The table lists the electronic permittivity and effective electron mass of 11 crystals that contain fluorine. All values were calculated with PBE in the unnamed plane-wave code.

<table>
<tr><th>crystal</th><th>structure</th><th>electronic relative permittivity</th><th>electron mass (mₑ)</th></tr>
<tr><td>Rb2BrF</td><td>P4/mbm</td><td>2.398</td><td>0.42</td></tr>
<tr><td>RbZnF3</td><td>cubic perovskite</td><td>2.503</td><td>0.42</td></tr>
<tr><td>BaCaCl2F2</td><td>Imma</td><td>2.925</td><td>0.46</td></tr>
<tr><td>BaIF</td><td>P4/nmm</td><td>3.609</td><td>0.52</td></tr>
<tr><td>CaF2</td><td>Pnma</td><td>2.401</td><td>0.53</td></tr>
<tr><td>BaClF</td><td>P4/nmm</td><td>2.918</td><td>0.58</td></tr>
<tr><td>GaTlF4</td><td>I-4m2</td><td>2.448</td><td>0.61</td></tr>
<tr><td>Na4LiF5</td><td>I4/mmm</td><td>1.889</td><td>0.63</td></tr>
<tr><td>Ba3CaCl4F4</td><td>I4mm</td><td>2.915</td><td>0.63</td></tr>
<tr><td>CsGaBrF2</td><td>Imm2</td><td>2.600</td><td>0.91</td></tr>
<tr><td>SrPb2F6</td><td>I4/mmm</td><td>2.868</td><td>1.58</td></tr>
</table>

The electronic permittivity does not follow the effective electron mass in any clear way in this table.